Using UPET 0.3.1 with PET-OMat-S+D3(BJ), the volume per atom and density were calculated for 9 crystals of space group P-6m2. The table below shows what came out. The mean atomic mass in the table comes from the formula of each crystal, not from the calculations.

```
crystal   volume per atom (Å³)  mean atomic mass (u)  density (g/cm³)
WMoTe4                    24.3                   132             8.99
GaInSe2                   26.9                    86             5.28
CaCdAsCl                  28.2                    66             3.87
SrScGeH                   20.2                    52             4.23
Ga4PN3                    17.8                    44             4.10
Al2SeS                    22.9                    41             3.00
Al4SeS3                   22.1                    35             2.66
AlB2PN2                   13.0                    18             2.29
B4PN3                     10.8                    15             2.24
```

The mean atomic mass and the volume per atom tend to go together here. In most cases, a crystal whose mean atomic mass is higher also has a volume per atom that is larger, although there can be exceptions. One exception is given by WMoTe4 and CaCdAsCl, with values of mean atomic mass of 132 u and 66 u and values of volume per atom of 24.3 Å³ and 28.2 Å³. Here the crystal with the higher mean atomic mass, WMoTe4, has the smaller volume per atom. If we pick out the 3 crystals that contain phosphorus, their mean volume per atom comes to 13.9 Å³. The others have a mean volume per atom of 24.1 Å³. The crystal with the largest volume per atom is CaCdAsCl (28.2 Å³), and the one with the smallest volume per atom is B4PN3 (10.8 Å³).